### Computed band gaps of selected crystals with the rutile structure

Here we collect calculated band gaps for 8 crystals with the rutile structure. The calculations used LDA and were run in VASP. All structures used here were first relaxed with r2SCAN. No calculation was needed for the mean atomic mass, since it follows from the formula.

| crystal | band gap (eV) | mean atomic mass (u) |
|---|---|---|
| MgH2 | 3.39 | 8.77 |
| SiO2 | 5.53 | 20.03 |
| TiO2 | 1.77 | 26.62 |
| GeO2 | 1.74 | 34.88 |
| GeS2 | 0.00 | 45.58 |
| SnO2 | 0.99 | 50.24 |
| WO2 | 0.00 | 71.95 |
| IrO2 | 0.00 | 74.74 |

Crystals with a larger band gap mostly have a lower mean atomic mass, though this is a tendency and not a strict rule. The trend does not hold for SiO2 and MgH2. The band gap is 5.53 eV for SiO2 and 3.39 eV for MgH2, while the mean atomic mass is 20.03 u and 8.77 u respectively, so the mean atomic mass of SiO2 is higher.